Density of states near the Fermi level, formation energy, band gap and volume per atom for a set of crystals that contain oxygen

For 12 crystals that contain oxygen, the density of states near the Fermi level, formation energy, band gap and volume per atom were calculated with PBEsol, using Quantum ESPRESSO 7.5, and are collected in the table below.

\begin{tabular}{lrrrr}
\hline
crystal & DOS within 0.2 eV of the Fermi level (states/eV per atom) & formation energy (eV/atom) & band gap (eV) & volume per atom (Å³) \\
\hline
Ti3SbO2 (P-3m1) & 0.83 & -1.707 & 0.00 & 12.59 \\
Sr2TiZnO6 (P4/mmm) & 0.69 & -2.392 & 0.00 & 11.89 \\
MgMoO3 (Cmcm) & 0.59 & -2.153 & 0.00 & 9.75 \\
CoHgO2 (R3m) & 0.54 & -0.431 & 0.00 & 13.58 \\
V2CO (R-3m) & 0.53 & -1.268 & 0.00 & 8.99 \\
CdFeO2 (P4/mmm) & 0.50 & -0.939 & 0.00 & 11.46 \\
GaAuSO (P3m1) & 0.48 & -0.382 & 0.00 & 16.31 \\
Sr2Ti2Sb2OF2 (I4/mmm) & 0.40 & -2.313 & 0.00 & 19.10 \\
TaO2 (rutile) & 0.39 & -2.666 & 0.00 & 11.66 \\
Sr2ZrRuO6 (I4/m) & 0.26 & -2.642 & 0.00 & 12.79 \\
Zn2SnO3 (I4/mmm) & 0.13 & -1.017 & 0.00 & 12.18 \\
GaAuO2 (P6\_3/mmc) & 0.09 & -1.224 & 0.00 & 11.98 \\
\hline
\end{tabular}

Of the crystals in the table, Sr2Ti2Sb2OF2 has the largest volume per atom (19.10 Å³) and V2CO has the smallest volume per atom (8.99 Å³). In this table, the density of states near the Fermi level and the volume per atom show no clear relation to each other. Not all of these crystals are known to exist outside of calculations, and results of this kind do not decide whether they can be made.